9 crystals that contain carbon with their density, formation energy and volume per atom, calculated with PET-OMAD-S in UPET 0.3.1. The mean atomic mass is not a calculated result. It follows from the formula.

| crystal | density (g/cm³) | formation energy (eV/atom) | volume per atom (Å³) | mean atomic mass (u) |
|---|---|---|---|---|
| ZrTiC2 (P4/mmm) | 5.93 | -0.8341 | 11.410 | 40.78 |
| Ti3MoSi2C6 (C2) | 4.24 | 0.0293 | 12.013 | 30.65 |
| KC8 (Fddd) | 2.01 | -0.0704 | 12.431 | 15.02 |
| Y2C3N6 (C2/m) | 3.60 | -0.8806 | 12.496 | 27.08 |
| TaC (P3m1) | 11.64 | -0.0586 | 13.758 | 96.48 |
| Nb2C (Fd-3m) | 7.84 | -0.4876 | 13.960 | 65.94 |
| Ru2TeC (Pmn2_1) | 9.36 | 0.3079 | 15.165 | 85.44 |
| Zr2SiC (R-3m) | 5.86 | -0.8189 | 15.759 | 55.64 |
| Si9GeC2 (Pm) | 2.98 | 0.1393 | 16.243 | 29.12 |

On the whole, the higher the density, the higher the mean atomic mass. For ZrTiC2 the density is higher than for Zr2SiC (5.93 g/cm³, 5.86 g/cm³), but the mean atomic mass is lower (40.78 u, 55.64 u). Density follows from mean atomic mass (u) over volume per atom (Å³), times 1.6605 for g/cm³.